## Calculated mean nearest-neighbour distances of crystals that contain nitrogen

The table holds calculated mean nearest-neighbour distances of 14 crystals that contain nitrogen. Method: rMS-RPBEl. Program: VASP. Unlike the other values, the mean atomic mass is fixed by the formula.

| crystal | mean atomic mass (u) | mean nearest-neighbour distance (Å) |
|---|---|---|
| Sc2ZrN3 (P-3m1) | 37.2 | 2.2705 |
| Sc2TiN3 (P-3m1) | 30.0 | 2.1976 |
| Ta2N (P-31m) | 125.3 | 2.1461 |
| Sc3InN (Pm-3m) | 52.7 | 2.4315 |
| NbN (WC type) | 53.5 | 2.2302 |
| Ti2N (P-31m) | 36.6 | 2.0959 |
| Sc2HfN3 (P-3m1) | 51.7 | 2.2468 |
| FeN (I4/mmm) | 34.9 | 2.0077 |
| Ta2WMoN4 (Amm2) | 87.2 | 2.1980 |
| InNi3N (Pm-3m) | 61.0 | 2.0857 |
| Ta3WN4 (P-6m2) | 97.8 | 2.2136 |
| ZrNbN2 (P4/mmm) | 53.0 | 2.2494 |
| TaWMo2N4 (Amm2) | 76.6 | 2.1784 |
| GaN (zinc blende) | 41.9 | 1.9552 |

In this table, the mean nearest-neighbour distance does not follow the mean atomic mass in any clear way.